## Computed formation energy and volume per atom in crystals that contain indium

The following table gives the formation energy and volume per atom of 7 crystals that contain indium. Every value in it was calculated with MACE-MPA-0+D3(BJ) in MACE 0.3.16.

```
crystal            formation energy (eV/atom)  volume per atom (Å³)
Zn2Al3InO8 (Cm)                       -2.4624                  10.6
CuInS2 (I-42d)                        -0.5445                  21.1
Al2In2PN3 (Cm)                        -0.5584                  14.9
GaInO3 (R3)                           -1.8423                  11.7
MgZn2GaInO6 (Pm)                      -1.9270                  12.1
Al2GaInN4 (P-42m)                     -0.8950                  11.8
Zn2Al2GaInO8 (Cm)                     -2.2534                  10.9
```

Of the crystals in the table, CuInS2 has the largest volume per atom (21.1 Å³) and Zn2Al3InO8 the smallest (10.6 Å³). Broadly, I see volume per atom and formation energy rising and falling together here, in the sense that a larger volume per atom tends to come with a higher formation energy. Not every pair fits. For MgZn2GaInO6 and GaInO3 the volume per atom is 12.1 Å³ and 11.7 Å³, the formation energy -1.9270 eV/atom and -1.8423 eV/atom, so MgZn2GaInO6 has the lower formation energy in spite of its larger volume per atom.